**Data set of tungsten vacancies with outward shift of the neighbours, defect formation energy and maximum shift of a host atom**

Listed below are the outward shift of the neighbours, defect formation energy and maximum shift of a host atom of 10 tungsten vacancies, as calculated with rev-vdW-DF2 in VASP.

```
crystal     crystal structure                                               defect  mean outward shift of neighbours (Å)  defect formation energy (eV)  max. shift of a host atom (Å)
ZrWSeS3                  P3m1                          W vacancy, cell of 23 atoms                                  0.10                          5.46                           0.21
W2SeS3                   P3m1            W vacancy (next to 6 S), cell of 23 atoms                                  0.02                          6.15                           0.09
TaWSe4                  P-6m2                          W vacancy, cell of 23 atoms                                  0.02                          4.49                           0.07
W2Mo2Te7Se               P3m1  W vacancy (next to 3 Se and 3 Te), cell of 35 atoms                                  0.00                          3.02                           0.20
W4TeSe7                  P3m1            W vacancy (site 3 of 4), cell of 35 atoms                                  0.00                          4.73                           0.04
WMoTe2S2                 P3m1                          W vacancy, cell of 23 atoms                                 -0.01                          3.18                           0.33
WMoTeS3                  P3m1                          W vacancy, cell of 23 atoms                                 -0.02                          3.08                           0.33
WMoSe4                  P-6m2                          W vacancy, cell of 23 atoms                                 -0.02                          4.60                           0.07
W3MoTe8                 P-6m2            W vacancy (site 2 of 2), cell of 35 atoms                                 -0.07                          2.82                           0.07
WTe2                 P6_3/mmc                          W vacancy, cell of 23 atoms                                 -0.08                          2.22                           0.27
```

As a tendency, defect formation energy and outward shift of the neighbours rise together. Entries with a higher defect formation energy generally show a larger outward shift of the neighbours. Not every pair follows this. The W vacancy in WMoSe4 has a higher defect formation energy than the W vacancy in W2Mo2Te7Se, 4.60 eV against 3.02 eV, yet its outward shift of the neighbours is smaller: -0.02 Å against 0.00 Å. With a defect formation energy of 4.73 eV against 4.49 eV for the W vacancy in TaWSe4, the W vacancy in W4TeSe7 has the higher defect formation energy of the two. Here too the tendency fails, since the outward shift of the neighbours of the W vacancy in W4TeSe7 (0.00 Å) is smaller than that of the W vacancy in TaWSe4 (0.02 Å). Averaged over the 6 crystals that contain selenium, the outward shift of the neighbours is 0.02 Å, against -0.05 Å for the rest.